## Comparing distance to the site's neighbours and change in volume per atom in point defects in crystals that contain zirconium

The table below collects the distance to the site's neighbours and change in volume per atom for 10 point defects in crystals that contain zirconium, computed with PET-OMat-S in UPET.

| crystal | crystal structure | defect | mean distance to neighbours (Å) | change in volume (%) |
|---|---|---|---|---|
| BaZrO3 | cubic perovskite | 8.33% As | 2.6230 | 10.6 |
| YZr2Ti | P3m1 | 16.7% Lu | 3.2256 | 1.8 |
| ZrTiSi2 | P2_1/m | 6.25% Zn, +1% biaxial strain in the (100) plane | 2.7100 | 0.4 |
| ZrNi4Sn | F-43m | Sb-doped, cell of 24 atoms | 2.9200 | 0.3 |
| ZrN | I4/mmm | 6.25% C, −3% biaxial strain in the (001) plane | 2.2488 | 0.2 |
| Zr4HfN5 | R-3m | 6.67% O | 2.3836 | 0.2 |
| Zr | hcp | 2.78% Hf | 3.1985 | −0.1 |
| Zr2Hf3N5 | R-3m | Ta-doped, cell of 30 atoms | 2.2540 | −0.9 |
| ZrHfGe2O8 | I-4 | Si-doped, cell of 24 atoms | 1.6819 | −1.5 |
| Zr2SiGeO8 | P-4m2 | Sb-doped, cell of 24 atoms | 1.9834 | −3.4 |

Nothing in the table has a distance to the site's neighbours above that of YZr2Ti with 16.7% Lu, 3.2256 Å, or below that of Si-doped ZrHfGe2O8, 1.6819 Å. Most of the time, the crystal with the larger change in volume per atom is also the one with the larger distance to the site's neighbours. Take BaZrO3 with 8.33% As and Zr with 2.78% Hf, though. The change in volume per atom of BaZrO3 with 8.33% As is larger, 10.6 % to −0.1 %, but its distance to the site's neighbours, at 2.6230 Å, is smaller than the 3.1985 Å of Zr with 2.78% Hf. Split the table into the 3 crystals that contain oxygen and the others, and the mean distance to the site's neighbours is 2.0961 Å for the first group and 2.7058 Å for the second.